A table of crystals that contain silicon with their effective hole mass and band gap

For 8 crystals that contain silicon, the effective hole mass and band gap given below were calculated with PBE+D2 using Quantum ESPRESSO. Each crystal structure had been relaxed with PBE beforehand. The mean atomic mass was obtained from the chemical formula rather than from the calculations.

| crystal | structure | hole mass (mₑ) | band gap (eV) | mean atomic mass (u) |
|---|---|---|---|---|
| CdSiAs2 | I-42d | 0.07 | 0.37 | 73 |
| ZnSiAs2 | I-42d | 0.13 | 0.87 | 61 |
| MgSiAs2 | I-42d | 0.21 | 1.26 | 51 |
| BeSiAs2 | I-42d | 0.22 | 1.05 | 47 |
| Si13Ge | R3m | 0.22 | 0.56 | 31 |
| Si4GeC5 | P3m1 | 0.56 | 1.49 | 25 |
| Si4SnC5 | P3m1 | 0.61 | 0.62 | 29 |
| SiGe5N8 | F-43m | 0.71 | 1.92 | 36 |

The mean atomic mass and the effective hole mass tend to move in opposite directions: a higher mean atomic mass usually means a smaller effective hole mass. The tendency does not hold for SiGe5N8 and Si4GeC5. Although SiGe5N8 has the higher mean atomic mass, 36 u compared with 25 u, its effective hole mass of 0.71 mₑ is larger than the 0.56 mₑ of Si4GeC5.